### Density and volume per atom: calculated values for crystals of space group C2/m

For 14 crystals of space group C2/m, the density and volume per atom were calculated with PET-OMAD-S+D3(BJ) in UPET 0.3.1. The results are listed in the table below. The mean atomic mass follows from the formula of each crystal and therefore does not depend on the calculations.

```
crystal      density (g/cm³)  volume per atom (Å³)  mean atomic mass (u)
C11F7                  1.912                  12.8                    15
SeO3                   4.469                  11.8                    32
Y2Sc3AlN6              5.104                  11.5                    35
Y2Sc3GaN6              5.531                  11.7                    39
Y2Sc3InN6              5.837                  12.1                    43
Sr6ZnRu2O12            5.904                  13.2                    47
Mo2SeS3                6.017                  16.9                    61
HfSi3O8                6.155                   8.8                    33
Sc2GaInN4              6.331                  10.8                    41
MoSeS                  6.526                  17.6                    69
WMoS4                  6.885                  16.4                    68
BiSbTeSe2              7.508                  27.3                   123
NbAs2                  7.876                  17.1                    81
WMoSe4                 8.795                  18.7                    99
```

The volume per atom is largest for BiSbTeSe2 (27.3 Å³) and smallest for HfSi3O8 (8.8 Å³). As a rule, a higher mean atomic mass goes with a larger volume per atom, though not in every case.

Sc2GaInN4 and C11F7 run against this tendency. Although the mean atomic mass of Sc2GaInN4 is higher, 41 u as against 15 u, its volume per atom (10.8 Å³) is smaller than that of C11F7 (12.8 Å³). In the series Y2Sc3AlN6 11.5 Å³, Y2Sc3GaN6 11.7 Å³, Y2Sc3InN6 12.1 Å³, one element is replaced at each step by the next element down its group, and the volume per atom increases every time.